Effective hole mass, minimum direct gap, volume per atom and formation energy computed for a set of crystals that contain gallium

We calculated effective hole mass, minimum direct gap, volume per atom and formation energy for 9 crystals that contain gallium. All values come from r2SCAN+rVV10 calculations carried out in the unnamed plane-wave code.

\begin{tabular}{lrrrrr}
\hline
crystal & structure & hole mass (mₑ) & minimum direct gap (eV) & volume per atom (Å³) & formation energy (eV/atom) \\
\hline
Ga3SbAsP & Imm2 & 0.127 & 0.710 & 23.51 & -0.33 \\
Ga2NCl & P-6m2 & 1.412 & 0.708 & 19.92 & -0.41 \\
AlGa5As6 & R3 & 0.176 & 1.126 & 22.54 & -0.46 \\
Ga2TeSe & P6\_3mc & 0.273 & 0.888 & 27.48 & -0.51 \\
Ga8Te2Se3S3 & P3m1 & 0.275 & 1.043 & 24.76 & -0.62 \\
LiGaS2 & I-42d & 0.611 & 3.635 & 19.71 & -1.25 \\
Ga2Ge2O5 & P-3m1 & 1.165 & 1.100 & 11.53 & -1.27 \\
YSc4GaN6 & Cmmm & 0.364 & 0.742 & 11.66 & -1.80 \\
Sc4GaN5 & Immm & 0.424 & 1.208 & 10.96 & -1.83 \\
\hline
\end{tabular}

Crystals with a larger volume per atom tend to have a higher formation energy as well, though not in every case. A departure from this pattern is seen for Ga8Te2Se3S3 and Ga2NCl. Their volumes per atom are 24.76 Å³ and 19.92 Å³, so Ga8Te2Se3S3 has the larger volume per atom, but the formation energies are -0.62 eV/atom and -0.41 eV/atom, so the formation energy of Ga8Te2Se3S3 is lower. The comparison of Ga2TeSe with Ga3SbAsP also runs against the tendency. The volume per atom of Ga2TeSe is larger (27.48 Å³ versus 23.51 Å³), but its formation energy is lower (-0.51 eV/atom versus -0.33 eV/atom). For Ga2NCl and LiGaS2, the volume per atom is nearly equal (19.92 Å³ against 19.71 Å³), whereas the formation energy differs markedly (-0.41 eV/atom against -1.25 eV/atom). In volume per atom, the table spans from Sc4GaN5, at 10.96 Å³, up to Ga2TeSe, at 27.48 Å³.